### Crystals that contain phosphorus: mean nearest-neighbour distance and density

I calculated the mean nearest-neighbour distance and density of 10 crystals that contain phosphorus with MACE-MPA-0 in MACE, and the table below lists the results. The column with mean atomic mass is taken from the formula, not from any calculation.

```
crystal,mean nearest-neighbour distance (Å),mean atomic mass (u),density (g/cm³)
In2W2PC (Amm2),2.43,107,10.5
MgAuP (Pnma),2.53,84,7.8
TaNbP2 (Cm),2.51,84,9.0
Al2Ga4Sb3P3 (Cm),2.46,66,4.4
MoP (NiAs type),2.44,63,7.4
Cr2WP3 (P-6m2),2.32,63,8.2
AlInAsP (Pm),2.46,62,4.1
BaLaPbPO6 (F-43m),2.05,61,7.2
Al2In2AsP3 (Pmm2),2.45,56,3.9
Na3Cu3P2 (Pmmm),2.47,40,2.9
```

In this set the density is lowest for Na3Cu3P2 (2.9 g/cm³) and highest for In2W2PC (10.5 g/cm³). I see the mean atomic mass and the density rising together in most cases: a crystal with a higher mean atomic mass usually has a higher density.

An exception I find is Al2Ga4Sb3P3, whose mean atomic mass (66 u) is higher than that of MoP (63 u) while its density (4.4 g/cm³) is lower than that of MoP (7.4 g/cm³). The lower density of Al2Ga4Sb3P3 compared with MoP is explained by the room its atoms take up, 25.08 Å³ per atom against 14.19 Å³. That more than makes up for their greater mass. I note that MoP and AlInAsP share nearly the same mean atomic mass (63 u, 62 u) but differ clearly in density (7.4 g/cm³, 4.1 g/cm³).